## Effective hole mass and effective electron mass, calculated for single layers

Calculated values of effective hole mass and effective electron mass are given for 9 single layers. The calculations used PBEsol in GPAW. Each structure had first been relaxed with r2SCAN.

```json
[
  {"crystal": "BiSbTe3", "hole mass (mₑ)": 0.75, "electron mass (mₑ)": 0.10},
  {"crystal": "In4TeSeS2", "hole mass (mₑ)": 0.30, "electron mass (mₑ)": 0.20},
  {"crystal": "W2MoTe4Se2", "hole mass (mₑ)": 0.47, "electron mass (mₑ)": 0.42},
  {"crystal": "W2MoTe3Se2S", "hole mass (mₑ)": 0.50, "electron mass (mₑ)": 0.45},
  {"crystal": "ZnI2", "hole mass (mₑ)": 0.47, "electron mass (mₑ)": 0.49},
  {"crystal": "WMoTe2S2", "hole mass (mₑ)": 3.89, "electron mass (mₑ)": 0.54},
  {"crystal": "ZnSn3O4", "hole mass (mₑ)": 4.13, "electron mass (mₑ)": 0.62},
  {"crystal": "TiBr2", "hole mass (mₑ)": 1.86, "electron mass (mₑ)": 1.10},
  {"crystal": "CdSn3O4", "hole mass (mₑ)": 3.40, "electron mass (mₑ)": 5.06}
]
```

Values of effective hole mass range from 0.30 mₑ for In4TeSeS2 to 4.13 mₑ for ZnSn3O4. Where the effective electron mass is larger, the effective hole mass is mostly larger too.

ZnI2 and BiSbTe3 run against this: ZnI2 has the larger effective electron mass (0.49 mₑ against 0.10 mₑ), yet its effective hole mass is smaller, 0.47 mₑ against 0.75 mₑ. Averaged over the 3 crystals that contain selenium, the effective hole mass is 0.42 mₑ. The remaining crystals average 2.42 mₑ.